Status of the density of states near the Fermi level and net spin moment per atom calculations for crystals that contain cobalt

In this round I calculated density of states near the Fermi level and net spin moment per atom for 8 crystals that contain cobalt using CP2K with PBE, and I list the values here. Before these calculations, the structures had been relaxed with PBEsol. The column of mean atomic mass is derived from the formula of each crystal rather than calculated.

| crystal | DOS within 0.2 eV of the Fermi level (states/eV per atom) | mean atomic mass (u) | net moment per atom (μB) |
|---|---|---|---|
| NbCoNiSi2 (I-4m2) | 0.606 | 53.3 | 0.08 |
| Al4CoNi2Ru (Pmmm) | 0.336 | 48.2 | 0.04 |
| CoRh (WC type) | 1.126 | 80.9 | 1.19 |
| CoRu7 (Im-3m) | 2.200 | 95.8 | 0.00 |
| Fe4Co3Rh (P4/mmm) | 0.748 | 62.9 | 2.21 |
| ZrCoN2 (R-3m) | 0.568 | 44.5 | 0.25 |
| AlCoCu (Fmmm) | 0.559 | 49.8 | 0.40 |
| HfCoNiSi2 (I-4m2) | 0.533 | 70.5 | 0.15 |

Knowing the density of states near the Fermi level of a crystal here tells me little about its net spin moment per atom. I split the table: the mean net spin moment per atom is 0.09 μB for the 3 crystals that contain nickel and 0.81 μB for the remaining ones.